Using FLEUR MaX-R8.1 with PBE, we computed the maximum atomic spin moments for a set of 15 crystals that contain nitrogen, listed in the table that follows. Before these calculations, all structures had been relaxed with PBEsol. One column, the mean atomic mass, is simply worked out from the formula rather than calculated.

```
crystal     structure  max. spin moment of an atom (μB)  mean atomic mass (u)
ZrTiN2          P-6m2                              0.34                    42
HfRuN2         P4/mmm                              0.36                    77
NbCrN2          P-6m2                              0.55                    43
TaNb2VN4       P4/mmm                              0.87                    59
InCo6BiN2      P4/mmm                              1.04                    71
Zr3HfCr2N6      P-62m                              1.24                    53
VW4N5            I4/m                              1.66                    86
Co4N            Pm-3m                              1.90                    50
HfTi2CrN4        Pmmm                              1.97                    48
CrWCN           I-4m2                              1.97                    65
Mn9Cu3C2N       P-3m1                              2.00                    48
Ti2Nb3CrN6       P3m1                              2.11                    43
NbCr4N5          Immm                              2.30                    37
Fe3PdN          Pm-3m                              2.47                    58
GdN         rock salt                              6.94                    86
```

The largest maximum atomic spin moment belongs to GdN and the smallest maximum atomic spin moment to ZrTiN2, with 6.94 μB and 0.34 μB respectively. We see no clear connection between the mean atomic mass and the maximum atomic spin moment across these crystals.